**Elastic constant C13, density and elastic constant C44 in crystals that contain tellurium**

I calculated the elastic constant C13, density and elastic constant C44 of 15 crystals that contain tellurium with MACE-MPA-0, using MACE, and the table lists the results.

```
crystal	structure	C13 (GPa)	density (g/cm³)	C44 (GPa)
Ta2Te5	I4/mmm	24.48	4.688	4.90
Zn4TeSe2S	I-42m	45.26	4.976	37.23
Zn6TeSe4S	P3m1	31.90	4.978	20.17
Zn2AlCuTe4	I-42m	37.26	5.214	29.03
MgZn2HgTe4	P-4m2	31.86	5.489	21.58
Ga2TeS	R-3m	47.83	5.508	26.69
AgInTe2	R3m	23.27	5.638	4.63
Cd4SnTeS4	R3m	44.46	5.936	25.37
SrPtTeO6	P312	50.99	6.300	31.96
CdHg2Te3	P3m1	22.26	6.714	11.42
AgSnTeSe	R3m	37.12	6.891	15.95
ZnAu2SnTe4	I-42m	35.46	6.897	12.92
Co2Te3	R-3	43.26	7.938	36.20
Zr2InBiTe2	P-4m2	50.82	8.314	40.97
Rh3Pb2Te2	R-3m	45.63	10.331	33.45
```

Of the crystals listed, Zr2InBiTe2 has the highest elastic constant C44, 40.97 GPa, and AgInTe2 the lowest, 4.63 GPa. A higher elastic constant C44 mostly goes with a higher elastic constant C13 in this table. The elastic constant C13 of Co2Te3 is lower than that of Ga2TeS (43.26 GPa against 47.83 GPa), even though Co2Te3 has the higher elastic constant C44 (36.20 GPa against 26.69 GPa).